Computed band gap and mean nearest-neighbour distance for films that contain nitrogen

The table lists the band gap and mean nearest-neighbour distance of 8 films that contain nitrogen, all calculated with LDA in CP2K 2026.2.

| crystal | crystal structure | film | band gap (eV) | mean nearest-neighbour distance (Å) |
|---|---|---|---|---|
| RbC2N3(100) | – | 9 Å, N at the surface | 4.34 | 1.48 |
| Si3N4(0001) | – | 7 Å, N at the surface | 1.87 | 1.67 |
| Al2GaN3(010) | – | 14 Å, Al at the surface | 2.35 | 1.86 |
| GaIn2N3(100) | Cmc2_1 | 5.2 Å | 0.23 | 1.99 |
| TiN(001) | rock salt | 6.3 Å | 0.00 | 2.03 |
| AlGa2N3(010) | Immm | 8.3 Å | 0.77 | 2.04 |
| Sc2InN3(010) | Immm | 4.5 Å | 1.39 | 2.17 |
| In2SbN(100) | – | 12 Å, N at the surface | 0.00 | 2.44 |

In general, a larger band gap goes with a smaller mean nearest-neighbour distance in this table. With a band gap of 1.39 eV, Sc2InN3(010) exceeds GaIn2N3(100) (0.23 eV) in this respect, yet the mean nearest-neighbour distance of Sc2InN3(010), 2.17 Å, is larger than that of GaIn2N3(100), 1.99 Å. Of the entries, 3 contain indium, and their mean band gap is 0.54 eV, compared with 1.87 eV for the remaining crystals.